Computed defect formation energy, outward shift of the neighbours and density of states near the Fermi level of point defects in crystals that contain nitrogen

For 10 point defects in crystals that contain nitrogen we calculated the defect formation energy, outward shift of the neighbours and density of states near the Fermi level with PBE in VASP, and the table collects the results.

```
crystal	crystal structure	defect	defect formation energy (eV)	mean outward shift of neighbours (Å)	DOS within 0.4 eV of the Fermi level (states/eV per atom)
TaNbN	Cm	N vacancy (site 2 of 2), cell of 26 atoms	3.51	0.010	0.47
TaNbN2	Imm2	Ta vacancy, cell of 31 atoms	3.38	0.119	0.23
Ti4C3N	R-3m	N vacancy, cell of 31 atoms	2.65	0.060	0.24
VN	P6_3/mmc	V vacancy (site 1 of 2), cell of 31 atoms	2.11	0.087	0.55
Al3In3P2N4	P3m1	In-on-Al antisite (next to 3 N and 1 P), cell of 36 atoms	0.87	0.252	0.10
SrN2	I4/mmm	N vacancy, cell of 23 atoms	0.68	-0.448	0.54
TaRuN	P4/nmm	Ru vacancy, cell of 23 atoms	0.51	-0.025	0.59
ZrHf5N6	P-3m1	Zr-on-Hf antisite (site 2 of 3), cell of 36 atoms	-0.08	0.041	0.31
WMo3N4	P-3m1	W vacancy, cell of 31 atoms	-0.85	0.002	0.40
TaW2N3	P-6m2	W vacancy, cell of 23 atoms	-2.12	0.046	0.25
```

The density of states near the Fermi level spans from 0.10 states/eV per atom for the In-on-Al antisite in Al3In3P2N4 up to 0.59 states/eV per atom for the Ru vacancy in TaRuN. As a rough pattern, crystals with a larger outward shift of the neighbours tend to have a lower density of states near the Fermi level, though not every pair follows it. One pair that breaks the pattern is the V vacancy in VN and the Zr-on-Hf antisite in ZrHf5N6. The outward shift of the neighbours of the V vacancy in VN is 0.087 Å and that of the Zr-on-Hf antisite in ZrHf5N6 is 0.041 Å, yet the density of states near the Fermi level of the V vacancy in VN, 0.55 states/eV per atom, is higher than the 0.31 states/eV per atom of the Zr-on-Hf antisite in ZrHf5N6. The defects are neutral, and their energies are for atoms exchanged with the pure elements.